**Volume per atom, density, band gap and formation energy of crystals that contain zinc from calculation**

Covered here: 8 crystals that contain zinc, each with its volume per atom, density, band gap and formation energy as calculated by revPBE+D3(BJ) in VASP.

```
crystal	volume per atom (Å³)	density (g/cm³)	band gap (eV)	formation energy (eV/atom)
MgZnO2 (R-3m)	9.56	5.3	2.7	-2.0596
MgZnO2 (P3m1)	11.97	4.2	1.9	-2.0135
MgZnO2 (Pmn2_1)	11.98	4.2	1.8	-2.0109
MgZn5O6 (P3m1)	12.10	5.1	1.1	-1.5648
CaZn5O6 (P3m1)	12.96	4.9	0.9	-1.5541
Cu2ZnSnS4 (I-42m)	19.33	4.7	0.2	-0.5182
ZnHgTeS (R3m)	26.61	6.6	0.0	-0.3080
MgZnAgSn (F-43m)	18.82	7.0	0.0	-0.0119
```

ZnHgTeS has the largest volume per atom in the table, at 26.61 Å³, and MgZnO2 (R-3m) the smallest, at 9.56 Å³. In general, a larger volume per atom goes with a smaller band gap in this table.

Cu2ZnSnS4 and MgZnAgSn run against this tendency: Cu2ZnSnS4 has the larger volume per atom of the two (19.33 Å³ against 18.82 Å³), yet its band gap is larger (0.2 eV against 0.0 eV). Splitting the table, the 5 crystals that contain oxygen average 11.71 Å³ in volume per atom, while the others average 21.59 Å³.